Phonon-limited resistivity at 300 K and density across crystals that contain lanthanum

Below you'll find phonon-limited resistivity at 300 K and density for 6 crystals that contain lanthanum. These are calculated values (PBEsol, run in ABINIT).

| crystal | resistivity from phonons at 300 K (μΩ cm) | density (g/cm³) |
|---|---|---|
| LaMg3 (Fm-3m) | 20.56 | 3.4 |
| LaMg (CsCl type) | 39.72 | 4.5 |
| LaAl2 (cubic Laves) | 50.63 | 4.9 |
| LaH2 (fluorite) | 16.29 | 5.3 |
| LaS (rock salt) | 13.25 | 5.8 |
| LaIn3 (Cu3Au type) | 15.49 | 7.7 |

At the top end for density is LaIn3 with 7.7 g/cm³. At the bottom is LaMg3 with 3.4 g/cm³. As a rule, a higher phonon-limited resistivity at 300 K goes along with a lower density in this table, though it doesn't hold for every pair. It doesn't hold for LaAl2 and LaMg3. With 50.63 μΩ cm against 20.56 μΩ cm, LaAl2 has the higher phonon-limited resistivity at 300 K of the two, yet its density (4.9 g/cm³) is higher than that of LaMg3 (3.4 g/cm³).